Calculations with PBE in GPAW provided the Poisson's ratio, lattice parameter a and elastic constant C44 of 13 crystals with the half-Heusler structure, which are listed in the table below.

```
crystal  Poisson's ratio  a (Å)  C44 (GPa)
KInSn             0.2697  7.453        9.2
MgAuSn            0.3246  6.504       31.3
ZrPtSn            0.2957  6.401       70.7
LiScSn            0.2455  6.328       38.8
TaRuSb            0.3242  6.181       72.0
AlGaAu            0.3651  6.116       36.2
VRuSb             0.3647  6.037       45.6
LiZnAs            0.2058  5.975       44.0
TiPtSi            0.3195  5.902       89.4
HfNiGe            0.2605  5.867       86.2
TaNiSi            0.3292  5.671       74.9
TiFeP             0.3071  5.498       76.2
VNiSi             0.3100  5.489       86.3
```

The largest lattice parameter a in the table belongs to KInSn (7.453 Å), the smallest to VNiSi (5.489 Å). The lattice parameter a and the elastic constant C44 tend to move in opposite directions: where the lattice parameter a is larger, the elastic constant C44 is mostly lower. ZrPtSn and AlGaAu run against this tendency. ZrPtSn has the larger lattice parameter a of the two (6.401 Å and 6.116 Å), while its elastic constant C44 is higher (70.7 GPa and 36.2 GPa). A mean lattice parameter a of 6.671 Å is found for the 4 crystals that contain tin, compared with 5.860 Å for the rest. LiZnAs and TiPtSi have nearly the same lattice parameter a, 5.975 Å and 5.902 Å, but clearly different values of elastic constant C44, 44.0 GPa and 89.4 GPa.